Calculated elastic constants C13 for crystals of space group P4/mmm that contain tungsten

The elastic constants C13 given below for 7 crystals of space group P4/mmm that contain tungsten come from calculations with PBEsol in the unnamed plane-wave code. Unlike the other columns, the mean atomic mass comes straight from the chemical formula and was not calculated.

| crystal | mean atomic mass (u) | C13 (GPa) |
|---|---|---|
| PtWMo2 | 142.7 | 249 |
| W3Mo | 161.9 | 201 |
| AlCo2W | 82.2 | 172 |
| Ti3Ru2W | 88.3 | 144 |
| Al5RuW2 | 75.5 | 119 |
| TiTaAl5W | 68.4 | 92 |
| TiNbAl5W | 57.4 | 88 |

The highest elastic constant C13 in the table belongs to PtWMo2, at 249 GPa, while TiNbAl5W has the lowest, at 88 GPa. On the whole, crystals with a higher elastic constant C13 also tend to have a higher mean atomic mass, although the trend is not without exceptions. PtWMo2 and W3Mo go against this tendency: with an elastic constant C13 of 249 GPa, PtWMo2 exceeds W3Mo (201 GPa) in this respect, yet its mean atomic mass, 142.7 u, is lower than that of W3Mo, 161.9 u. Taken as a group, the 4 crystals that contain aluminium average 118 GPa in elastic constant C13, against 198 GPa for all other entries.